A table of iodine-doped crystals with change in volume per atom and distance to the site's neighbours

The table below has 12 iodine-doped crystals in it. The columns are change in volume per atom and distance to the site's neighbours. None of it is measured. It all comes from MACE-MPA-0+D3(BJ) runs in MACE.

```
crystal,crystal structure,defect,change in volume (%),mean distance to neighbours (Å)
ZnHg3Se2S2,Pmm2,"I-doped, cell of 32 atoms",2.0,3.02
Cd5TeSeS3,R3m,"I-doped, cell of 40 atoms",0.1,3.00
ZrSe2,CdI2 type,"I-doped, cell of 27 atoms",2.3,2.98
Bi2Te3,R-3m,"I-doped, cell of 35 atoms",0.9,3.26
GaSe,P-6m2,"I-doped, −0.75% biaxial strain in the (0001) plane, cell of 32 atoms",0.3,2.74
Ga4Se3S,P3m1,"I-doped, cell of 32 atoms",0.4,2.74
Mo2TeSe2S,P3m1,"I-doped, cell of 24 atoms",4.3,2.78
ZnTe,wurtzite,"I-doped, cell of 36 atoms",0.1,2.89
GeS2,P4_2/nmc,"I-doped, cell of 24 atoms",6.4,2.71
SnSe2,CdI2 type,"I-doped, cell of 27 atoms",3.5,3.05
GaInTeSe,P-6m2,"I-doped, cell of 32 atoms",0.4,2.95
WSe2,P6_3/mmc,"I-doped, cell of 24 atoms",2.7,2.78
```

Split the table. The 3 crystals that contain gallium have a mean change in volume per atom of 0.4 %. The others have 2.5 %. The distance to the site's neighbours doesn't tell you much about the change in volume per atom here. They aren't related in any clear way.